For 11 crystals that contain gold we have calculated the minimum optical phonon frequency, volume per atom, density and maximum zone-centre phonon frequency without LO shift with PBEsol, and the runs were done in VASP. The results are tabulated below.

| crystal | min. optical phonon at Γ (cm⁻¹) | volume per atom (Å³) | density (g/cm³) | max. phonon at Γ, no LO shift (cm⁻¹) |
|---|---|---|---|---|
| HfInAu2 (Heusler) | 86.1 | 18.677 | 15.28 | 129 |
| InAu2Pd (I-4m2) | 84.5 | 17.050 | 14.98 | 160 |
| Cd2AuSn (F-43m) | 41.8 | 21.383 | 10.49 | 98 |
| CuAuO (Cmme) | 48.2 | 14.806 | 10.34 | 673 |
| InAuSn (P4/nmm) | 43.7 | 24.018 | 9.92 | 144 |
| TiInAu (half-Heusler) | 168.0 | 20.336 | 9.79 | 199 |
| LiAuSn (P6_3/mmc) | 31.2 | 18.923 | 9.44 | 311 |
| AlGaAu (P4mm) | 55.3 | 17.908 | 9.08 | 346 |
| NbAu3Te3Se (R3m) | 37.0 | 28.870 | 8.24 | 269 |
| LiAuCl2 (P4/mmm) | -131.5 | 17.578 | 6.49 | 222 |
| GaAuSiSe4 (I-4) | 33.7 | 24.184 | 5.99 | 405 |

Of the crystals listed, HfInAu2 has the highest density, at 15.28 g/cm³, whilst GaAuSiSe4 has the lowest, at 5.99 g/cm³. Density and minimum optical phonon frequency broadly go together here: a higher density usually comes with a higher minimum optical phonon frequency. It does not hold for Cd2AuSn against TiInAu: density 10.49 g/cm³ against 9.79 g/cm³, but minimum optical phonon frequency 41.8 cm⁻¹ against 168.0 cm⁻¹, so the minimum optical phonon frequency of Cd2AuSn is lower. With a density of 9.92 g/cm³, InAuSn is very near TiInAu at 9.79 g/cm³. The minimum optical phonon frequency is another matter: 43.7 cm⁻¹ against 168.0 cm⁻¹. Where the table gives a phonon frequency below zero, read it as imaginary: the structure is not stable in this form.